# Calculated band gaps of crystals that contain carbon

For this screening we calculated the band gaps of 11 crystals that contain carbon using G0W0@LDA as implemented in ABINIT, and the results are collected in the table. Structural relaxation was done in a separate step with PBEsol, ahead of these calculations. One column, the mean atomic mass, is simply worked out from the formula rather than calculated.

| crystal | structure | mean atomic mass (u) | band gap (eV) |
|---|---|---|---|
| Na2Mg2CS | P4mm | 23.1 | 1.255 |
| Rb2PdC2 | P-3m1 | 60.3 | 2.155 |
| Mg2Ag2CS | P4mm | 51.4 | 0.681 |
| Cs2PdC2 | P-3m1 | 79.3 | 2.347 |
| Be2C | antifluorite | 10.0 | 2.094 |
| MgAl2C2 | P-3m1 | 20.5 | 2.443 |
| SnC | wurtzite | 65.4 | 1.653 |
| Si2PbC3 | P3m1 | 49.9 | 0.907 |
| SiC | wurtzite | 20.0 | 3.191 |
| SnC | zinc blende | 65.4 | 1.454 |
| K2PtC2 | P-3m1 | 59.5 | 1.385 |

SiC stands out with the largest band gap in the table (3.191 eV), and Mg2Ag2CS has the smallest band gap (0.681 eV). Sorting by mean atomic mass leaves the band gap without a clear pattern.